## Calculated maximum atomic spin moment and gap between filled and empty levels of nitrogen-doped crystals

This table lists the maximum atomic spin moment and gap between filled and empty levels of 10 nitrogen-doped crystals, calculated with HSE06@PBE in GPAW 26.7.0. Before these calculations, all structures had been relaxed with PBE.

| crystal | crystal structure | defect | max. spin moment of an atom (μB) | gap between filled and empty levels (eV) |
|---|---|---|---|---|
| La2O3 | P-3m1 | N-doped, +1% biaxial strain in the (0001) plane, cell of 30 atoms | 0.28 | 1.92 |
| Y2SiGeO7 | Cm | N-doped, cell of 33 atoms | 0.28 | 3.00 |
| Al2P3H3O9 | P6_3/m | N-doped, cell of 34 atoms | 0.28 | 2.87 |
| MgZnO2 | P3m1 | N-doped, cell of 36 atoms | 0.21 | 1.61 |
| Mg3ZnO4 | R-3m | N-doped, cell of 72 atoms | 0.24 | 1.90 |
| GaInO3 | P6_3/mmc | N-doped, cell of 30 atoms | 0.30 | 2.62 |
| ZrO2 | P2_1/c | N-doped, cell of 24 atoms | 0.23 | 1.87 |
| YTaO4 | P2/c | N-doped, cell of 24 atoms | 0.22 | 2.25 |
| SrAg4PbO4 | C2 | N-doped, cell of 30 atoms | 0.21 | 1.34 |
| YInO3 | R32 | N-doped, cell of 30 atoms | 0.27 | 2.00 |

In most cases, the crystals with a larger gap between filled and empty levels also show a larger maximum atomic spin moment. N-doped Y2SiGeO7 and N-doped GaInO3 go against the trend. With 3.00 eV against 2.62 eV, N-doped Y2SiGeO7 has the larger gap between filled and empty levels, yet its maximum atomic spin moment of 0.28 μB is smaller than the 0.30 μB of N-doped GaInO3. N-doped YTaO4 and N-doped La2O3 also go against the trend. N-doped YTaO4 has the larger gap between filled and empty levels (2.25 eV against 1.92 eV), yet its maximum atomic spin moment is smaller (0.22 μB against 0.28 μB).